Calculated maximum gap near the Fermi level and maximum atomic spin moment of point defects in crystals that contain oxygen

This table collects calculated maximum gap near the Fermi level and maximum atomic spin moment for 9 point defects in crystals that contain oxygen, obtained with RPBE as implemented in SIESTA 5.4.2. With PBEsol, the crystal structures had been relaxed prior to the calculations reported here.

| crystal | crystal structure | defect | max. gap near the Fermi level (eV) | max. spin moment of an atom (μB) |
|---|---|---|---|---|
| La3FeO6 | R3 | Bi-doped, cell of 40 atoms | 0.72 | 4.0 |
| NiO | R-3m | O vacancy, cell of 27 atoms | 0.57 | 1.4 |
| ZrHfO4 | P2_1/m | Zr vacancy, cell of 23 atoms | 2.98 | 0.6 |
| NaV3O8 | P2_1/m | O vacancy (site 1 of 8), cell of 47 atoms | 1.14 | 0.5 |
| ZnO | P4_2/mnm | P-doped, cell of 32 atoms | 0.70 | 0.5 |
| Al2O3 | R-3c | H interstitial, cell of 41 atoms | 2.50 | 0.4 |
| NaLiNb2O6 | R3 | Cl-doped, cell of 40 atoms | 2.93 | 0.4 |
| CdHClO | P6_3mc | Cd vacancy, cell of 31 atoms | 3.09 | 0.3 |
| Li2TaNbO6 | R3 | Ti-doped, cell of 40 atoms | 3.32 | 0.1 |

Among these crystals, the largest maximum gap near the Fermi level belongs to Ti-doped Li2TaNbO6, at 3.32 eV, and the smallest to the O vacancy in NiO, at 0.57 eV. Crystals with a larger maximum gap near the Fermi level mostly have a smaller maximum atomic spin moment. For the Zr vacancy in ZrHfO4 and the H interstitial in Al2O3, the tendency is reversed. Although the Zr vacancy in ZrHfO4 has the larger maximum gap near the Fermi level (2.98 eV against 2.50 eV), its maximum atomic spin moment of 0.6 μB is larger than that of the H interstitial in Al2O3, 0.4 μB.